Using CP2K at the PBE level, the Fermi velocity and net spin moment per atom were worked out for 10 crystals that contain aluminium, as the table shows. Before these calculations, the crystal structures had been relaxed with PBEsol.

| crystal | structure | mean Fermi velocity (×10⁵ m/s) | net moment per atom (μB) |
|---|---|---|---|
| Al2CoNi | P4/mmm | 3.464 | 0.19 |
| Al3Co | P-6m2 | 4.102 | 0.11 |
| AlCo | P4/nmm | 3.273 | 0.55 |
| AlCo | C2/m | 2.792 | 0.27 |
| Al2CoIr | P4/mmm | 5.012 | 0.08 |
| AlCo3 | P-6m2 | 3.106 | 1.03 |
| TiAlCo2 | P4/mmm | 3.298 | 0.24 |
| AlCoNiIr | Pmmm | 2.495 | 0.43 |
| MnAl2Ni | P4/mmm | 3.583 | 0.28 |
| AlCo | R-3m | 3.332 | 0.39 |

The net spin moment per atom ranged from 0.08 μB for Al2CoIr to 1.03 μB for AlCo3. Broadly, the crystals with the higher Fermi velocities were those with the smaller net spin moments per atom. One exception was AlCo (P4/nmm) compared with AlCo (C2/m). Its Fermi velocity was higher, at 3.273 ×10⁵ m/s versus 2.792 ×10⁵ m/s, but its net spin moment per atom, at 0.55 μB, was larger than the 0.27 μB of AlCo (C2/m).